The bulk modulus, shear modulus, formation energy and maximum zone-centre phonon frequency without LO shift shown below for 12 crystals of space group Cmmm were calculated with MACE-MPA-0, with every run done in MACE.

\begin{tabular}{lrrrr}
\hline
crystal & bulk modulus (GPa) & shear modulus (GPa) & formation energy (eV/atom) & max. phonon at Γ, no LO shift (cm⁻¹) \\
\hline
Co3Ni2Pd5 & 177 & 80.98 & 0.0535 & 208.25 \\
TaMo & 256 & 83.33 & -0.0983 & 208.29 \\
Ni3Pd & 197 & 87.27 & 0.0578 & 271.24 \\
YNi4Cu & 136 & 67.87 & -0.3011 & 289.48 \\
Al6NiPt2Ru3 & 204 & 95.57 & -0.8357 & 373.90 \\
TiAl8Ir3 & 134 & 58.53 & -0.4861 & 398.56 \\
TaSeO & 134 & 63.33 & -1.5742 & 543.20 \\
Ba3ZrSn2O9 & 136 & 82.35 & -2.6848 & 685.20 \\
ScTi3C4 & 219 & 159.26 & -0.7291 & 703.51 \\
BaSr2Sn3O9 & 137 & 83.93 & -2.3357 & 722.65 \\
ErNbO4 & 164 & 77.09 & -3.1814 & 742.67 \\
LuTaO4 & 182 & 84.24 & -3.3920 & 786.78 \\
\hline
\end{tabular}

Sorting the table by maximum zone-centre phonon frequency without LO shift shows the formation energy mostly decreasing as the maximum zone-centre phonon frequency without LO shift increases. The trend has exceptions. ScTi3C4 has a higher maximum zone-centre phonon frequency without LO shift than TaSeO (703.51 cm⁻¹ against 543.20 cm⁻¹), yet its formation energy, −0.7291 eV/atom, is higher than that of TaSeO, −1.5742 eV/atom. Of all the crystals in the table, LuTaO4 has the highest maximum zone-centre phonon frequency without LO shift (786.78 cm⁻¹) and Co3Ni2Pd5 has the lowest maximum zone-centre phonon frequency without LO shift (208.25 cm⁻¹).